### A survey of band gap and mean nearest-neighbour distance in sheets that contain zirconium

The following table gathers calculated values of the band gap and mean nearest-neighbour distance for 15 sheets that contain zirconium. All of them come from r2SCAN+D3(BJ) calculations carried out in the unnamed plane-wave code.

```
crystal,form,band gap (eV),mean nearest-neighbour distance (Å)
Zr3TiTe8,single layer,0.00,2.85
ZrHf2Nb2S10,single layer,0.00,2.51
ZrSnTe4,single layer,0.00,2.92
ZrHfTe2Se2,2 layers,0.00,2.74
ZrTe5,2 layers,0.00,2.88
YZrCl2,single layer,0.00,2.69
ZrHfV2Se8,single layer,0.00,2.57
ZrHfTeS3,single layer,0.17,2.60
Zr3TiSe8,single layer,0.61,2.56
ZrHf2TiS8,3 layers,0.91,2.50
ZrSeS,single layer,0.92,2.61
ZrTiP2Cl2,2 layers,1.39,2.48
Zr3Hf2S10,2 layers,1.47,2.55
ZrHfS4,2 layers,1.48,2.55
Zr2TiSnN4Cl4,2 layers,1.75,2.20
```

The mean nearest-neighbour distance and the band gap broadly run against each other: where the mean nearest-neighbour distance is larger, the band gap is usually smaller. Compare ZrSeS with ZrHf2Nb2S10. Although ZrSeS has the larger mean nearest-neighbour distance (2.61 Å versus 2.51 Å), its band gap of 0.92 eV is larger than that of ZrHf2Nb2S10, which is 0.00 eV.

The 5 crystals that contain tellurium have a mean band gap of 0.03 eV, the others one of 0.85 eV. ZrHfV2Se8 and Zr3Hf2S10 have almost equal mean nearest-neighbour distance, 2.57 Å and 2.55 Å, yet their band gap is quite different: 0.00 eV for the first and 1.47 eV for the second.